Films with (001) faces that contain copper: surface energy and mean nearest-neighbour distance

The following table gathers calculated surface energy and mean nearest-neighbour distance for 7 films with (001) faces that contain copper. The calculations were performed in LAMMPS 22 Jul 2025 at the EAM level.

```
crystal        crystal structure    film  surface energy (J/m²)  mean nearest-neighbour distance (Å)
Cu(001)                      fcc  21.7 Å                   1.29                                2.550
NiCu(001)                 P4/nmm   7.0 Å                   2.24                                2.519
AlCu(001)                   Pmmn  15.5 Å                   1.19                                2.512
Al2Cu3(001)                 C2/m  12.7 Å                   1.56                                2.512
CuAu2(001)                  C2/c   9.1 Å                   1.28                                2.639
Ti3Al2Cu(001)               P2/m   6.8 Å                   1.07                                2.758
Al4Cu(001)                  I4/m   7.9 Å                   1.08                                2.642
```

- The extremes of surface energy are found in NiCu(001) (2.24 J/m²) and Ti3Al2Cu(001) (1.07 J/m²).
- Taken as a whole, the table shows the surface energy decreasing as the mean nearest-neighbour distance increases, albeit not in every case.
- Compare Cu(001) with AlCu(001): the mean nearest-neighbour distance is larger for Cu(001) (2.550 Å, against 2.512 Å), whereas the surface energy is higher (1.29 J/m², against 1.19 J/m²).
- Although the mean nearest-neighbour distance of NiCu(001), 2.519 Å, is close to that of Al2Cu3(001), 2.512 Å, their surface energies differ markedly, at 2.24 J/m² and 1.56 J/m².